**Table of shear modulus and density of states near the Fermi level for crystals of two elements**

Here are 15 crystals of two elements. For each I give the shear modulus and density of states near the Fermi level as I calculated them at the WC level with GPAW.

| crystal | structure | shear modulus (GPa) | DOS within 0.2 eV of the Fermi level (states/eV per atom) |
|---|---|---|---|
| ScN | rock salt | 168.48 | 0.028 |
| MnFe | CsCl type | 109.68 | 1.106 |
| TaC | zinc blende | 82.06 | 0.364 |
| NbZn3 | Cu3Au type | 80.63 | 0.343 |
| TaGe | rock salt | 64.85 | 0.625 |
| CeS | rock salt | 50.96 | 2.904 |
| CdO | rock salt | 48.89 | 0.240 |
| WS3 | ReO3 type | 42.83 | 0.633 |
| ZnCu | CsCl type | 36.32 | 0.244 |
| ZnAg | CsCl type | 26.26 | 0.243 |
| PdSe | rock salt | 26.13 | 0.579 |
| ZnAu | CsCl type | 24.94 | 0.234 |
| LiZn | CsCl type | 17.16 | 0.311 |
| LiMg | CsCl type | 16.61 | 0.417 |
| LiPb | CsCl type | 14.41 | 0.342 |

The shear modulus ranges from 14.41 GPa for LiPb up to 168.48 GPa for ScN. There is no pattern I can make out linking shear modulus to density of states near the Fermi level for these crystals. The shear modulus goes down with each heavier member of the group: ZnCu 36.32 GPa, ZnAg 26.26 GPa, ZnAu 24.94 GPa.